## Table of surface energy and mean nearest-neighbour distance for films with (001) faces

For 9 films with (001) faces, surface energy and mean nearest-neighbour distance were calculated with PET-OMat-S using UPET 0.3.1. The results are listed below.

```
crystal       crystal structure    film  surface energy (J/m²)  mean nearest-neighbour distance (Å)
In(001)                  I4/mmm   6.8 Å                    0.3                                 3.33
Te(001)                   Pm-3m   9.6 Å                    0.0                                 3.02
Au2Pd(001)                 Cmcm  10.3 Å                    1.1                                 2.85
NbSi2(001)               I4/mmm  16.3 Å                    1.8                                 2.62
V(001)                      bcc  10.4 Å                    2.4                                 2.54
FeSe2(001)                 Pa-3   5.7 Å                    0.8                                 2.34
Co2SiGe(001)               P2_1   4.6 Å                    1.7                                 2.28
ScN(001)              rock salt   9.0 Å                    1.2                                 2.19
IrO2(001)                rutile   4.8 Å                    2.5                                 1.90
```

Values of surface energy range from 0.0 J/m² for Te(001) to 2.5 J/m² for IrO2(001). Mean nearest-neighbour distance and surface energy tend to move in opposite directions: where mean nearest-neighbour distance is larger, surface energy is usually lower. Compare V(001) and ScN(001): V(001) has the larger mean nearest-neighbour distance (2.54 Å, 2.19 Å), yet its surface energy of 2.4 J/m² is higher than that of ScN(001), 1.2 J/m².